Fermi velocity and formation energy computed for crystals that contain tantalum

What follows are calculated Fermi velocity and formation energy for 11 crystals that contain tantalum. I did the calculations in Quantum ESPRESSO at the PBE level. Unlike the other columns, the mean atomic mass needs no calculation. The formula determines it.

```
crystal	structure	mean Fermi velocity (×10⁵ m/s)	formation energy (eV/atom)	mean atomic mass (u)
TaW	R-3m	4.773	0.39	182.4
Ta3Nb	Cmmm	4.454	0.00	158.9
TaS	WC type	6.271	-0.69	106.5
ZrTaGe2	Pmmm	5.775	-0.31	104.4
TaNbTeC	Imm2	3.676	0.01	103.4
ZrTaSi2	Cmmm	5.063	-0.38	82.1
TaVSi2	Cmmm	5.127	-0.24	72.0
TiTaAlC	R3m	3.640	-0.62	67.0
TaCrN2	Pmm2	2.595	-0.75	65.2
TaCrCN	Pmm2	3.111	-0.44	64.7
ScTaH2	Pmmm	3.385	-0.29	57.0
```

Of all the crystals here, TaS has the highest Fermi velocity, 6.271 ×10⁵ m/s, and TaCrN2 the lowest Fermi velocity, 2.595 ×10⁵ m/s. Where the Fermi velocity is higher, the mean atomic mass is mostly higher as well. One case that goes against this is ZrTaGe2 and TaW: ZrTaGe2 has the higher Fermi velocity of the two (5.775 ×10⁵ m/s against 4.773 ×10⁵ m/s), yet its mean atomic mass of 104.4 u is lower than the 182.4 u of TaW. I averaged the Fermi velocity separately: 3.476 ×10⁵ m/s for the 3 crystals that contain carbon, and 4.680 ×10⁵ m/s for the rest.